# Survey of crystals of space group P6_3mc: lattice parameter c and maximum zone-centre phonon frequency without LO shift

This table gives calculated lattice parameter c and maximum zone-centre phonon frequency without LO shift for 12 crystals of space group P6_3mc. The method is PBE, and the program is CP2K. Mean atomic masses are given by the formula of each crystal and are not results of the calculations.

| crystal | c (Å) | mean atomic mass (u) | max. phonon at Γ, no LO shift (cm⁻¹) |
|---|---|---|---|
| Cd2SeS | 14.052 | 83.96 | 276.3 |
| TaInC2 | 11.445 | 79.95 | 849.0 |
| TaGaC2 | 10.444 | 68.67 | 793.1 |
| SiGe3 | 13.183 | 61.49 | 380.9 |
| Zn2SeS | 12.972 | 60.45 | 320.7 |
| WSiC2 | 11.252 | 58.99 | 763.5 |
| VInC2 | 11.167 | 47.45 | 879.7 |
| NbGaC2 | 10.498 | 46.66 | 775.6 |
| VGaC2 | 10.202 | 36.17 | 824.3 |
| SnSiO4 | 9.440 | 35.13 | 1101.1 |
| TiSiO4 | 9.177 | 23.32 | 1106.5 |
| LiCSN | 10.912 | 16.25 | 2178.8 |

In general, the maximum zone-centre phonon frequency without LO shift is lower where the mean atomic mass is higher, though not in every case. The tendency does not hold for TaInC2 and WSiC2. The mean atomic mass of TaInC2 is higher (79.95 u against 58.99 u), but its maximum zone-centre phonon frequency without LO shift is higher (849.0 cm⁻¹ against 763.5 cm⁻¹). The maximum zone-centre phonon frequency without LO shift ranges from 276.3 cm⁻¹ for Cd2SeS to 2178.8 cm⁻¹ for LiCSN.